Calculations with PBE, performed in VASP 6.6.1, provide the density, effective hole mass and volume per atom of 10 crystals of space group C2/m, which are shown in the table. The mean atomic mass is not a result of the calculations. It follows directly from the chemical formula.

```
crystal	mean atomic mass (u)	density (g/cm³)	hole mass (mₑ)	volume per atom (Å³)
CsRbCa2Y2Te6	103.5	4.1	0.94	41.45
Ba2LaNbS6	69.9	4.2	1.44	27.45
Hf3SiO8	57.6	8.4	2.41	11.43
Li2TaNbO6	38.4	5.1	1.63	12.55
Si4Ge	37.0	2.9	0.19	21.01
Zr2TiSiO8	32.2	4.8	2.07	11.18
SiGe3O8	31.2	5.6	1.35	9.30
Al2Ga2GeO8	30.3	4.6	3.55	10.91
Na2Al3AgO6	27.6	4.5	1.08	10.22
Sc3AlN4	27.2	4.2	0.40	10.82
```

Of all the entries, SiGe3O8 shows the smallest volume per atom and CsRbCa2Y2Te6 the largest, with values of 9.30 Å³ and 41.45 Å³ respectively. Crystals with a larger volume per atom tend to have a higher mean atomic mass as well, although the relation is not strict. The comparison of Si4Ge with Hf3SiO8 runs against this pattern. Although Si4Ge has a larger volume per atom (21.01 Å³ versus 11.43 Å³), its mean atomic mass of 37.0 u is lower than that of Hf3SiO8 (57.6 u). Grouping the table shows a difference in volume per atom: a mean of 10.93 Å³ for the 6 crystals that contain oxygen, and 25.18 Å³ for the rest.